## Crystals that contain titanium: density of states near the Fermi level, longitudinal speed of sound, basal-plane product of resistivity and mean free path and basal-plane Drude plasma energy

The values in the following table are the density of states near the Fermi level, longitudinal speed of sound, basal-plane product of resistivity and mean free path and basal-plane Drude plasma energy of 7 crystals that contain titanium. I obtained them from PBEsol calculations carried out in the unnamed plane-wave code.

| crystal | DOS within 0.2 eV of the Fermi level (states/eV per atom) | longitudinal speed of sound (km/s) | basal-plane product of resistivity and mean free path (×10⁻¹⁶ Ω m²) | basal-plane Drude plasma energy (eV) |
|---|---|---|---|---|
| TiTaW2 (P4mm) | 1.13 | 4.6 | 5.15 | 7.1 |
| Ti2VCN2 (I4/mmm) | 0.40 | 10.1 | 6.23 | 6.8 |
| TiS (P4/nmm) | 0.87 | 6.2 | 5.93 | 6.2 |
| TiW2 (CdI2 type) | 1.03 | 4.9 | 6.42 | 6.2 |
| Ti2AsC (R-3m) | 0.77 | 6.3 | 7.36 | 4.9 |
| TiRuGe (P4/nmm) | 0.45 | 5.2 | 19.20 | 3.3 |
| TiWGe (I4mm) | 0.47 | 5.5 | 20.47 | 3.1 |

- I find the highest density of states near the Fermi level for TiTaW2 and the lowest for Ti2VCN2, at 1.13 states/eV per atom and 0.40 states/eV per atom respectively.
- I see a general tendency for the longitudinal speed of sound to be lower in crystals whose density of states near the Fermi level is higher.
- The longitudinal speed of sound of TiS is higher than that of TiRuGe (6.2 km/s against 5.2 km/s), even though TiS has the higher density of states near the Fermi level (0.87 states/eV per atom against 0.45 states/eV per atom).